Crystals that contain oxygen, computed minimum optical phonon frequency, mean nearest-neighbour distance and Debye temperature

Calculations with MACE-MPA-0 in MACE gave minimum optical phonon frequency, mean nearest-neighbour distance and Debye temperature for 17 crystals that contain oxygen. The results are listed below.

| crystal | min. optical phonon at Γ (cm⁻¹) | mean nearest-neighbour distance (Å) | elastic Debye temperature (K) |
|---|---|---|---|
| Mg2Al3GaO8 (C2/m) | 158.9 | 1.868 | 809.49 |
| ScAlGa2O6 (R-3) | 121.1 | 1.939 | 654.02 |
| ScAl2Ga5O12 (R3) | 127.0 | 1.931 | 641.46 |
| ZrHfGe2O8 (I-4m2) | 114.2 | 1.826 | 510.44 |
| ZrNbO4 (P2_1) | 103.3 | 2.089 | 508.28 |
| Hf2NbO6 (P-3m1) | 89.1 | 2.186 | 497.69 |
| Mg2ZnGeO4 (P4/mmm) | -330.1 | 2.204 | 488.17 |
| Sc3PO7 (R3m) | 47.2 | 1.805 | 465.92 |
| HfTa2NbO8 (Imm2) | 60.8 | 2.037 | 426.90 |
| Ca5CdO6 (Cm) | 91.7 | 2.297 | 384.31 |
| In4GeO8 (C2/m) | -49.4 | 2.029 | 358.34 |
| AlGaBi2O6 (R3) | 78.4 | 2.009 | 349.72 |
| HfCd2SnO6 (R3) | 53.2 | 2.106 | 329.56 |
| Sr2CrMoO8 (I-4m2) | 74.0 | 1.877 | 290.48 |
| LiCu7O4 (C2/m) | 47.9 | 1.851 | 211.74 |
| Ag3PO3 (R3c) | 38.6 | 1.939 | 206.26 |
| MgTeO (R3) | 30.3 | 2.106 | 185.46 |

The minimum optical phonon frequency is highest for Mg2Al3GaO8 (158.9 cm⁻¹) and lowest for Mg2ZnGeO4 (-330.1 cm⁻¹). Sorted by Debye temperature, the crystals show a mostly rising minimum optical phonon frequency. A crystal with a higher Debye temperature usually has a higher minimum optical phonon frequency. Compare Mg2ZnGeO4 and Sr2CrMoO8. For Mg2ZnGeO4, the Debye temperature is 488.17 K, for Sr2CrMoO8 it is 290.48 K. So the Debye temperature of Mg2ZnGeO4 is higher. But the minimum optical phonon frequency of Mg2ZnGeO4, -330.1 cm⁻¹, is lower than that of Sr2CrMoO8, 74.0 cm⁻¹. The mean minimum optical phonon frequency is -88.4 cm⁻¹ for the 3 crystals that contain germanium. It is 80.1 cm⁻¹ for the rest. Hf2NbO6 and Mg2ZnGeO4 almost match in Debye temperature (497.69 K, 488.17 K). In minimum optical phonon frequency they differ clearly (89.1 cm⁻¹, -330.1 cm⁻¹).

The table gives the phonon frequencies. Imaginary frequencies are written as negative numbers. Where one occurs, the structure is not stable as given. Whether all these crystals can be made is not shown by this kind of calculation. Some are known only on paper.